## The density and volume per atom of crystals that contain phosphorus

For 14 crystals that contain phosphorus we list here the density and volume per atom, which were obtained from calculations with PBEsol, carried out in Quantum ESPRESSO 7.5. The mean atomic mass in the table is not a result of the calculations but follows directly from the chemical formula.

\begin{tabular}{lrrrr}
\hline
crystal & structure & mean atomic mass (u) & density (g/cm³) & volume per atom (Å³) \\
\hline
Pt4Bi5P3 & R3 & 160 & 12.44 & 21.3 \\
TaWMo2P4 & Pmm2 & 85 & 9.76 & 14.5 \\
CsW2P2 & I4/mmm & 113 & 8.38 & 22.3 \\
MoP & NiAs type & 63 & 7.47 & 14.1 \\
GaTlAsP & Pmm2 & 95 & 6.37 & 24.8 \\
Cd6As3P & R-3m & 93 & 6.19 & 25.0 \\
Li2TaPO6 & R3 & 32 & 6.03 & 8.9 \\
In3BP2N2 & P-4m2 & 56 & 5.60 & 16.5 \\
Ti4NiP & P4/mcc & 47 & 5.44 & 14.3 \\
In6AsP5 & Cm & 77 & 4.93 & 25.8 \\
ZnSiAsP & P3m1 & 50 & 4.09 & 20.2 \\
AlGa2P2N & P3m1 & 40 & 3.90 & 17.2 \\
Sc2GaP3 & P-6m2 & 42 & 3.90 & 17.9 \\
LiMnPO4 & P-42c & 22 & 2.98 & 12.5 \\
\hline
\end{tabular}

The mean atomic mass broadly follows the volume per atom, so that crystals whose volume per atom is larger tend to have a mean atomic mass that is higher too. The tendency does not hold everywhere. Compared with Pt4Bi5P3, In6AsP5 has the larger volume per atom (25.8 Å³ against 21.3 Å³) but a mean atomic mass that is lower, 77 u against 160 u. Of the crystals listed, In6AsP5 has the largest volume per atom, 25.8 Å³, and Li2TaPO6 the smallest, at 8.9 Å³. Among the 4 crystals that contain arsenic, the volume per atom is 23.9 Å³ on average, while the remaining crystals give a mean of 15.9 Å³.